Crystals of space group P31m, computed effective electron mass and minimum direct gap

The table below lists the effective electron mass and minimum direct gap of 9 crystals of space group P31m, calculated with PBEsol in GPAW 26.7.0.

```json
[
  {"crystal": "Rb4Au6S5", "electron mass (mₑ)": 0.598, "minimum direct gap (eV)": 2.18},
  {"crystal": "Y5AlN6", "electron mass (mₑ)": 0.706, "minimum direct gap (eV)": 1.59},
  {"crystal": "K4Au6S5", "electron mass (mₑ)": 0.583, "minimum direct gap (eV)": 2.10},
  {"crystal": "Al2Ga3InAs6", "electron mass (mₑ)": 0.043, "minimum direct gap (eV)": 0.42},
  {"crystal": "Zn6TeS5", "electron mass (mₑ)": 0.163, "minimum direct gap (eV)": 1.72},
  {"crystal": "MgZn5O6", "electron mass (mₑ)": 0.188, "minimum direct gap (eV)": 1.11},
  {"crystal": "Cs4Au6S5", "electron mass (mₑ)": 0.671, "minimum direct gap (eV)": 2.27},
  {"crystal": "Pb3SeS2", "electron mass (mₑ)": 0.262, "minimum direct gap (eV)": 1.08},
  {"crystal": "Ca6Sb3Br2Cl", "electron mass (mₑ)": 0.310, "minimum direct gap (eV)": 1.46}
]
```

On the whole, the minimum direct gap is larger where the effective electron mass is larger, though the tendency is not strict. Comparing Y5AlN6 with Rb4Au6S5 gives a counterexample. The effective electron mass is larger for Y5AlN6 (0.706 mₑ against 0.598 mₑ), while the minimum direct gap is smaller (1.59 eV against 2.18 eV).